Density and volume per atom across crystals that contain titanium

Take 8 crystals that contain titanium. Their density and volume per atom were worked out with MACE-MPA-0 in MACE, and that is what the table shows. Unlike the other columns, the mean atomic mass follows from the formula alone.

```
crystal	structure	density (g/cm³)	mean atomic mass (u)	volume per atom (Å³)
Hf2TiWO8	Pmmm	8.10	60	12.25
TiCo2	P6_3/mmc	7.34	55	12.49
HfTiNbWO8	Pm	7.20	53	12.12
TiSiGe	Fdd2	5.48	50	15.02
Ba2SrTi3O9	Cmm2	5.52	43	13.04
BaSrTi2O6	Amm2	5.37	42	12.88
ZrHfTi2O8	C2	5.13	41	13.32
Ti2SiGeN4O2	P1	3.11	28	15.18
```

- Looking across the table, a larger volume per atom tends to come with a lower density.
- Compare Hf2TiWO8 with HfTiNbWO8. The volume per atom is larger for Hf2TiWO8 (12.25 Å³ against 12.12 Å³), but the density of Hf2TiWO8 is higher (8.10 g/cm³ against 7.20 g/cm³).
- You might expect the larger volume per atom to make Hf2TiWO8 the less dense of the two, but its atoms weigh more on average, 60 u compared with 53 u for HfTiNbWO8, and that is why it comes out denser.
- Ti2SiGeN4O2 comes out with the largest volume per atom in the table, 15.18 Å³, while HfTiNbWO8 has the smallest, 12.12 Å³.
- The 3 crystals that contain hafnium have a mean volume per atom of 12.56 Å³, while the others average 13.72 Å³.